Calculations with LDA in Quantum ESPRESSO 7.5 gave the lattice parameter a and density shown below for 8 crystals of space group Pm-3m that contain boron. No calculation is needed for the mean atomic mass, which follows from the formula.

| crystal | a (Å) | density (g/cm³) | mean atomic mass (u) |
|---|---|---|---|
| Sc3InB | 4.581 | 4.50 | 52.10 |
| YAg3B | 4.377 | 8.38 | 84.67 |
| YPd3B | 4.224 | 9.23 | 83.80 |
| BaB6 | 4.216 | 4.48 | 28.88 |
| KB6 | 4.164 | 2.39 | 14.85 |
| SrB6 | 4.139 | 3.57 | 21.78 |
| LaB6 | 4.103 | 4.90 | 29.11 |
| CaB6 | 4.092 | 2.54 | 14.99 |

The lattice parameter a is largest for Sc3InB, at 4.581 Å, and smallest for CaB6, at 4.092 Å. As a rule, the mean atomic mass is higher for the crystals whose lattice parameter a is larger. KB6 departs from the tendency relative to LaB6: a larger lattice parameter a (4.164 Å against 4.103 Å) with a lower mean atomic mass (14.85 u against 29.11 u). YPd3B and BaB6 have nearly the same lattice parameter a (4.224 Å and 4.216 Å) but clearly different mean atomic masses (83.80 u and 28.88 u). For CaB6 4.092 Å, SrB6 4.139 Å, BaB6 4.216 Å, where one element moves down its group, each step raises the lattice parameter a.